Entries: 10 crystals of two elements. Columns: volume per atom and density, as calculated with PBE+D2 in VASP 6.6.1. Mean atomic mass comes from the formula alone, not from the calculations.

```
crystal    structure  volume per atom (Å³)  mean atomic mass (u)  density (g/cm³)
LuSe       rock salt                  19.6                 127.0             10.7
HoSe       rock salt                  21.0                 122.0              9.6
TmS        rock salt                  18.8                 100.5              8.9
CaIn       CsCl type                  26.9                  77.4              4.8
GaAs            Amm2                  30.1                  72.3              4.0
MoS2            R-3m                  18.1                  53.4              4.9
CoO      zinc blende                  11.2                  37.5              5.6
CoO          WC type                   9.2                  37.5              6.8
AlCl       rock salt                  27.8                  31.2              1.9
MgS        rock salt                  17.4                  28.2              2.7
```

The density ranges from 1.9 g/cm³ for AlCl to 10.7 g/cm³ for LuSe. In most cases a higher density comes with a higher mean atomic mass. The comparison between CoO (WC type) and CaIn breaks the pattern. The density is 6.8 g/cm³ for CoO (WC type) and 4.8 g/cm³ for CaIn, but the mean atomic mass of CoO (WC type), 37.5 u, is lower than the 77.4 u found for CaIn. CaIn is less dense than CoO (WC type) despite heavier atoms. The cause is the volume per atom, 26.9 Å³ for CaIn and 9.2 Å³ for CoO (WC type), as density depends only on mass and volume per atom.